Surface energy, band gap and electron affinity for a set of films with (100) faces

The values below are calculated, not measured. They give the surface energy, band gap and electron affinity of 12 films with (100) faces, from r2SCAN runs in the unnamed code.

| crystal | crystal structure | film | surface energy (J/m²) | band gap (eV) | electron affinity (eV) |
|---|---|---|---|---|---|
| Ag3PSe4(100) | Pmn2_1 | 11.8 Å | 0.272 | 1.248 | 4.15 |
| CdHgS2(100) | Pna2_1 | 14.3 Å | 0.309 | 1.158 | 4.80 |
| ZnCd2Te3(100) | Imm2 | 8.9 Å | 0.266 | 1.972 | 3.55 |
| Ba2Cu2O3(100) | C2/m | 6.5 Å | 0.555 | 2.018 | 1.42 |
| Sc2O3(100) | C2/m | 16.9 Å | 1.186 | 4.302 | 2.54 |
| GaCuO2(100) | Pna2_1 | 5.3 Å | 0.657 | 0.662 | 4.01 |
| ZnAlNO(100) | Pca2_1 | 11.0 Å | 1.732 | 2.167 | 3.49 |
| TeO2(100) | P2_12_12_1 | 4.3 Å | 0.180 | 4.017 | 2.26 |
| CaSO4(100) | Cmcm | 7.0 Å | 0.337 | 6.469 | 1.34 |
| Li2SO4(100) | P2_1/c | 8.1 Å | 0.340 | 6.694 | 0.78 |
| Rb2SiI5Br(100) | I4mm | 3.9 Å | 0.113 | 1.355 | 4.47 |
| Sr2GaSbO6(100) | I4/m | 11.0 Å | 1.391 | 1.587 | 4.66 |

Li2SO4(100) has the largest band gap in the table, 6.694 eV. GaCuO2(100) has the smallest, 0.662 eV. The table shows a trend. When the electron affinity is larger, the band gap is mostly smaller.

Compare Sr2GaSbO6(100) and GaCuO2(100): electron affinity 4.66 eV and 4.01 eV, band gap 1.587 eV and 0.662 eV. Here the crystal with the larger electron affinity has the larger band gap, against the trend. Compare Sc2O3(100) with Ba2Cu2O3(100) as well. Their electron affinities are 2.54 eV and 1.42 eV, so the electron affinity of Sc2O3(100) is larger. Their band gaps are 4.302 eV and 2.018 eV. The band gap of Sc2O3(100) is thus larger, which again goes against the trend. Group the crystals that contain sulfur. There are 3 of them, with a mean band gap of 4.774 eV. The others average 2.148 eV.